Below are densities of states near the Fermi level of 20 crystals that contain lead. They come from PBE calculations run in FLEUR. The mean atomic mass comes directly from the formula, not from the calculations.

| crystal | structure | DOS within 0.2 eV of the Fermi level (states/eV per atom) | mean atomic mass (u) |
|---|---|---|---|
| HfRuPb2O6 | C2/m | 0.31 | 79.00 |
| BePbS2 | R-3m | 0.07 | 70.08 |
| SiPb | I-4m2 | 0.49 | 117.64 |
| Zn3Ni3Pb2 | Pmm2 | 0.58 | 98.33 |
| CuPb2O3 | Immm | 0.15 | 87.66 |
| Zn2Pb | cubic Laves | 0.47 | 112.65 |
| GePb4C3 | P-43m | 0.20 | 117.18 |
| CuAuSn4Pb4 | C2 | 0.48 | 156.42 |
| Li2Pb | cubic Laves | 0.45 | 73.69 |
| Ni3PtSi2Pb2 | Pm | 0.38 | 105.22 |
| PbC3 | P-4m2 | 0.38 | 60.81 |
| TaPbSe2 | P-6m2 | 0.44 | 136.52 |
| GaPb6Bi | R-3m | 0.62 | 190.24 |
| MgPb3 | P-6m2 | 0.49 | 161.48 |
| SnPb | I-4m2 | 0.58 | 162.95 |
| Ge7Pb | P3m1 | 0.14 | 89.45 |
| AlPb2 | I4/mmm | 0.59 | 147.13 |
| TiPbN2 | R-3m | 0.15 | 70.77 |
| LiPbN | P4_2/mmc | 0.24 | 76.05 |
| Rh6GePb | P-6m2 | 0.85 | 112.16 |

The mean atomic mass and the density of states near the Fermi level tend to rise together. One exception involves Ge7Pb and PbC3. Of the two, Ge7Pb has the higher mean atomic mass, 89.45 u to 60.81 u. Its density of states near the Fermi level, at 0.14 states/eV per atom, is lower than the 0.38 states/eV per atom of PbC3. A similar mean atomic mass does not mean a similar density of states near the Fermi level. Zn2Pb and Rh6GePb have 112.65 u and 112.16 u, but 0.47 states/eV per atom and 0.85 states/eV per atom.